Formation energy, minimum optical phonon frequency and lattice parameter a of selected crystals with the half-Heusler structure

The following table summarizes calculated formation energy, minimum optical phonon frequency and lattice parameter a for 7 crystals with the half-Heusler structure. The calculations employed MACE-MPA-0 as implemented in MACE.

\begin{tabular}{lrrr}
\hline
crystal & formation energy (eV/atom) & min. optical phonon at Γ (cm⁻¹) & a (Å) \\
\hline
ZrSO & -1.8452 & -151.9 & 5.7758 \\
ZrCoAs & -0.8200 & 212.8 & 5.8405 \\
TaPtSi & -0.3848 & 151.5 & 5.9577 \\
ScAlAu & -0.5899 & 158.9 & 6.3387 \\
ScPdSn & -0.8353 & 136.6 & 6.4474 \\
YPdSn & -0.8740 & 98.0 & 6.6963 \\
LaPdSn & -0.8488 & -42.5 & 6.9241 \\
\hline
\end{tabular}

Of all entries, TaPtSi shows the highest formation energy, -0.3848 eV/atom, whereas the formation energy of ZrSO, -1.8452 eV/atom, is the lowest. With some exceptions, the crystals with a higher formation energy also show a higher minimum optical phonon frequency.

One departure from the trend concerns TaPtSi and ZrCoAs: the formation energy of TaPtSi is higher (-0.3848 eV/atom versus -0.8200 eV/atom), yet its minimum optical phonon frequency (151.5 cm⁻¹) is lower than that of ZrCoAs (212.8 cm⁻¹). The series ScPdSn -0.8353 eV/atom, YPdSn -0.8740 eV/atom, LaPdSn -0.8488 eV/atom, which differs only in one element of the same group, shows no uniform trend in formation energy. Although ScPdSn and LaPdSn have nearly the same formation energy (-0.8353 eV/atom and -0.8488 eV/atom), their minimum optical phonon frequency differs clearly, at 136.6 cm⁻¹ and -42.5 cm⁻¹.

Where a phonon frequency in the table is negative, it should be read as imaginary, and the structure is accordingly not stable in this form.